## Computed values of band gap and effective hole mass for crystals of four elements

The following table holds calculated band gap and effective hole mass for 15 crystals of four elements. The calculations used LAK and were run in VASP 6.6.1. Before these calculations, the structures were relaxed with PBE. Mean atomic masses are given by the formula of each crystal and are not calculated results.

```
crystal               mean atomic mass (u)  band gap (eV)  hole mass (mₑ)
YScAl2N4 (Pmm2)                         30            1.5            0.44
Ca3Ti2SnO9 (Amm2)                       32            3.0            2.70
KLaTi2O6 (Amm2)                         37            2.7            1.28
ScGaSnO5 (P2/m)                         39            2.9            5.44
HfSi2SnO8 (I-4m2)                       40            3.6            2.36
BaHfAl2O6 (P4/mmm)                      47            2.5            2.22
MgGeAsP (I2_12_12_1)                    51            1.9            0.28
Na2BiSbO4 (P1)                          55            1.7            1.25
VBi2SbO8 (I-4)                          60            2.8            1.33
Sr2HfPbO6 (P4/m)                        66            1.7            1.25
Al3GaSb2As2 (Fmm2)                      68            1.1            0.20
Ba2Hf2N3Cl3 (P-4m2)                     78            0.7            0.63
TaPb2BiS6 (C2/m)                       100            0.9            0.49
MgHgTeSe (R3m)                         108            0.6            0.17
CsSnI2Cl (Pmmm)                        108            2.1            0.41
```

The largest effective hole mass in the table belongs to ScGaSnO5, the smallest effective hole mass to MgHgTeSe. On the whole, a larger effective hole mass goes with a larger band gap. Compare Ba2Hf2N3Cl3 and MgGeAsP: the first has the larger effective hole mass, 0.63 mₑ against 0.28 mₑ, but its band gap is smaller, 0.7 eV against 1.9 eV. The mean effective hole mass is 2.73 mₑ for the 4 crystals that contain tin and 0.87 mₑ for the others.